Films with (11-20) faces: computed electron affinity, ionisation energy and mean nearest-neighbour distance

This table lists the electron affinity, ionisation energy and mean nearest-neighbour distance of 12 films with (11-20) faces. All values were calculated with PBEsol in VASP.

| crystal | crystal structure | film | electron affinity (eV) | ionisation energy (eV) | mean nearest-neighbour distance (Å) |
|---|---|---|---|---|---|
| AlGaO3(11-20) | R3m | 9.2 Å | 4.6 | 6.81 | 1.84 |
| ScAl3N4(11-20) | P3m1 | 8.0 Å | 2.5 | 5.02 | 1.87 |
| GaAgO2(11-20) | P3m1 | 6.3 Å | 5.3 | 6.16 | 1.93 |
| AlIn3N4(11-20) | P3m1 | 3.4 Å | 4.3 | 5.62 | 1.95 |
| MgZnCdO3(11-20) | P3m1 | 7.7 Å | 4.3 | 5.21 | 1.98 |
| YScIn2N4(11-20) | – | 7 Å, Y at the surface | 3.0 | 4.21 | 2.10 |
| Al3Ga2As3P2(11-20) | R3m | 4.0 Å | 3.8 | 5.60 | 2.35 |
| MgCdSeS(11-20) | R3m | 8.3 Å | 4.0 | 6.10 | 2.46 |
| Al3Ga2Sb4P(11-20) | R3m | 8.5 Å | 4.2 | 4.86 | 2.56 |
| Ge2TeSe(11-20) | R3m | 6.1 Å | 4.3 | 4.81 | 2.57 |
| Cs2O(11-20) | R-3m | 8.3 Å | 1.3 | 2.12 | 2.63 |
| SnPb4TeS4(11-20) | R3m | 4.2 Å | 3.2 | 4.64 | 2.70 |

The ionisation energy and the mean nearest-neighbour distance mostly move in opposite directions here. Where the ionisation energy is higher, the mean nearest-neighbour distance is usually smaller. MgCdSeS(11-20) and ScAl3N4(11-20) break the pattern. MgCdSeS(11-20) has the higher ionisation energy, at 6.10 eV against 5.02 eV. Its mean nearest-neighbour distance, 2.46 Å, is larger than the 1.87 Å of ScAl3N4(11-20). The mean nearest-neighbour distance spans a range from 1.84 Å for AlGaO3(11-20) to 2.70 Å for SnPb4TeS4(11-20).